### Crystals of space group I4/mmm and their calculated maximum atomic spin moment, density of states near the Fermi level and degree of spin polarisation near the Fermi level

Calculated maximum atomic spin moment, density of states near the Fermi level and degree of spin polarisation near the Fermi level for 11 crystals of space group I4/mmm are given in the table. The calculations used LDA as implemented in FLEUR MaX-R8.1. Before these calculations, the structures were relaxed with a different method, PBEsol.

```
crystal   max. spin moment of an atom (μB)  DOS within 0.2 eV of the Fermi level (states/eV per atom)  degree of spin polarisation (%)
GdRu2Si2                               6.9                                                       0.55                            12.59
Hf2Ru3N5                               0.2                                                       0.83                             1.27
ThMn2Si2                               1.5                                                       0.84                            23.62
Co4Pt5                                 1.8                                                       1.06                            33.56
FeCo2                                  2.3                                                       1.09                            21.03
Mn4Pt5                                 3.3                                                       1.12                            28.62
Ce2CuO4                                0.6                                                       1.57                            74.56
Ni                                     0.6                                                       1.60                            53.58
CeAu2Si2                               0.6                                                       1.81                            71.55
SmMn2Si2                               5.4                                                       2.49                            73.49
Nd2PdO4                                2.9                                                       2.81                            97.45
```

As a rule, though not without exceptions, a higher density of states near the Fermi level goes together with a higher degree of spin polarisation near the Fermi level in this table. One departure from the trend: CeAu2Si2 has a higher density of states near the Fermi level than Ce2CuO4 (1.81 states/eV per atom versus 1.57 states/eV per atom), while its degree of spin polarisation near the Fermi level is lower (71.55 % versus 74.56 %). The highest density of states near the Fermi level in the table belongs to Nd2PdO4 (2.81 states/eV per atom), and the lowest to GdRu2Si2 (0.55 states/eV per atom).